**Band gaps in crystals that contain sodium, computed values**

Here you find calculated band gaps for 12 crystals that contain sodium. The method is PBEsol, and the program is the unnamed code. The mean atomic mass is taken from the formula. It is not a result of the calculations.

```
crystal           structure  mean atomic mass (u)  band gap (eV)
NaH               CsCl type                  12.0           0.80
NaP              P2_12_12_1                  27.0           0.86
NaNbO3     cubic perovskite                  32.8           1.64
Na2AgSbF6              I4/m                  39.0           1.85
NaI               CsCl type                  74.9           2.27
Na3TeH                Pm-3m                  39.5           2.66
Na2CN2                 C2/m                  17.2           3.12
NaI               NiAs type                  74.9           3.51
NaOH                   P2_1                  13.3           3.63
NaH                    Imm2                  12.0           3.83
NaF               CsCl type                  21.0           5.84
NaF                  I4/mmm                  21.0           6.14
```

The mean atomic mass does not tell you much about the band gap here. We see no clear trend. PBEsol tends to give band gaps that are too small compared with measurements.